Listed below are formation energy, density and longitudinal speed of sound for 12 crystals of space group P2/m that contain oxygen. None of the values is measured, since all come from MACE-MPA-0 calculations in MACE.

| crystal | formation energy (eV/atom) | density (g/cm³) | longitudinal speed of sound (km/s) |
|---|---|---|---|
| SrLi8CdB4O12 | -2.3969 | 2.93 | 6.2 |
| Mg2ZnGeO4 | -1.8925 | 4.78 | 6.4 |
| Mg5HgO6 | -2.3306 | 5.50 | 6.5 |
| GeSn3O8 | -1.7847 | 6.51 | 6.9 |
| GaInCu2O4 | -1.3475 | 6.04 | 5.6 |
| Cd4SiGeO8 | -1.6060 | 6.89 | 5.7 |
| GaIn3Cu4O8 | -1.3031 | 6.07 | 5.3 |
| Pb4TeSeSO | -0.5447 | 7.94 | 2.7 |
| Hf3GeO8 | -3.1706 | 8.49 | 6.2 |
| AlGaCu2O4 | -1.8236 | 5.48 | 6.5 |
| Zr3GeO8 | -3.0112 | 5.28 | 7.6 |
| Ti3GeO8 | -2.8291 | 4.56 | 8.5 |

- In most cases, a higher formation energy goes with a lower longitudinal speed of sound.
- GeSn3O8 runs against this tendency when compared with Hf3GeO8. Its formation energy is higher, with -1.7847 eV/atom as opposed to -3.1706 eV/atom. Its longitudinal speed of sound, however, is higher, with 6.9 km/s as opposed to 6.2 km/s.
- The tendency also fails for AlGaCu2O4 and SrLi8CdB4O12. Of the two, AlGaCu2O4 has the higher formation energy, at -1.8236 eV/atom, while SrLi8CdB4O12 has -2.3969 eV/atom. The longitudinal speed of sound of AlGaCu2O4, at 6.5 km/s, is higher than that of SrLi8CdB4O12, at 6.2 km/s.
- Moving one element down its group gives the series Ti3GeO8 8.5 km/s, Zr3GeO8 7.6 km/s, Hf3GeO8 6.2 km/s. The longitudinal speed of sound goes down with each step.
- Across the table, the longitudinal speed of sound is highest for Ti3GeO8 and lowest for Pb4TeSeSO. The two values are 8.5 km/s and 2.7 km/s.